# Calculated change in volume per atom and distance to the site's neighbours for point defects in crystals that contain lithium

The values of change in volume per atom and distance to the site's neighbours below were calculated, not measured. They cover 12 point defects in crystals that contain lithium and were obtained with PBEsol in GPAW 26.7.0.

\begin{tabular}{lrrrr}
\hline
crystal & crystal structure & defect & change in volume (\%) & mean distance to neighbours (Å) \\
\hline
KLiTe & P4/nmm & Na-doped, cell of 24 atoms & -1.628 & 3.42 \\
NaLi6Sc & R-3m & Ga-doped, cell of 32 atoms & -1.559 & 2.84 \\
K3LiGe4 & Pnma & Sr-doped, cell of 32 atoms & -1.116 & 3.81 \\
LiGaSe2 & P-4m2 & Co-doped, cell of 32 atoms & -0.867 & 2.36 \\
LiGa2Pd & Heusler & Cu-doped, cell of 32 atoms & -0.387 & 2.61 \\
Li5Tl2 & R-3m & In-doped, cell of 28 atoms & -0.152 & 3.05 \\
Li2GaAu & F-43m & Ge-doped, cell of 32 atoms & 0.019 & 2.67 \\
LiSb & P4/mmm & Ga-doped, cell of 32 atoms & 1.052 & 3.12 \\
Li2Sn5 & P4/mbm & 5\% Bi & 1.104 & 3.09 \\
CsLi2Cl3 & Cmcm & Mn-doped, cell of 24 atoms & 2.437 & 2.52 \\
LiAl & R-3m & 25\% Mg, +2\% biaxial strain in the (111) plane & 2.643 & 2.83 \\
Li3Bi & Fm-3m & 4.17\% In & 4.434 & 3.03 \\
\hline
\end{tabular}

Li3Bi with 4.17% In has the largest change in volume per atom in the table, at 4.434 %. Na-doped KLiTe has the smallest, at −1.628 %. In these data, the distance to the site's neighbours does not follow the change in volume per atom in any clear way.